Calculated formation energy, volume per atom and density of crystals that contain indium

We compute the formation energy, volume per atom and density of 9 crystals that contain indium with PET-MAD-S 1.6, using UPET, and collect the results in the table below. The mean atomic mass column reflects the composition only and is not a result of the calculations.

\begin{tabular}{lrrrr}
\hline
crystal & mean atomic mass (u) & formation energy (eV/atom) & volume per atom (Å³) & density (g/cm³) \\
\hline
In4Sb3As (I-42m) & 112 & -0.03 & 26.31 & 7.10 \\
Ga2In2Sb3As (Pmm2) & 101 & -0.25 & 30.22 & 5.56 \\
Ga5InSb6 (P3m1) & 99 & -0.23 & 29.91 & 5.52 \\
GaIn2AuP4 (Pmm2) & 78 & -0.17 & 23.09 & 5.58 \\
Sc2In (P6\_3/mmc) & 68 & -0.47 & 23.09 & 4.91 \\
Y2Al5In (I4/mmm) & 53 & -0.43 & 20.05 & 4.43 \\
GaIn4BN6 (Cm) & 52 & -0.27 & 12.64 & 6.83 \\
Sc2Al2GaInN6 (Amm2) & 34 & -1.13 & 10.30 & 5.54 \\
Sc3Al2InN6 (P4mm) & 32 & -1.47 & 10.63 & 5.05 \\
\hline
\end{tabular}

A higher formation energy mostly goes with a higher mean atomic mass in this set. GaIn2AuP4 and Ga2In2Sb3As illustrate a departure: the formation energy is −0.17 eV/atom for GaIn2AuP4 and −0.25 eV/atom for Ga2In2Sb3As, but the mean atomic mass of GaIn2AuP4 (78 u) is lower than that of Ga2In2Sb3As (101 u). With −0.03 eV/atom, In4Sb3As reaches the highest formation energy of the set. Sc3Al2InN6 marks the other end with −1.47 eV/atom.